**Table of crystals of space group C222 that contain platinum with lattice parameter b and lattice parameter a**

The following table holds calculated lattice parameter b and lattice parameter a for 6 crystals of space group C222 that contain platinum. GPAW 26.7.0 was used with PBEsol for all of them.

```
crystal	b (Å)	a (Å)
Al4Pt2W3	8.3533	4.779
Al8CuPtIr2	8.4511	5.233
TiAl8Pt3	8.7685	5.273
Hf2CoPt3Si4	10.0582	5.470
Ga8AgPt	11.6667	5.484
PdPtSn8	11.3947	6.419
```

Ga8AgPt has the largest lattice parameter b, with 11.6667 Å. Al4Pt2W3 has the smallest, with 8.3533 Å. The lattice parameter a and the lattice parameter b tend to rise together. There may be exceptions. An exception is PdPtSn8. Its lattice parameter a of 6.419 Å is larger than the 5.484 Å of Ga8AgPt. Its lattice parameter b of 11.3947 Å is smaller than the 11.6667 Å of Ga8AgPt.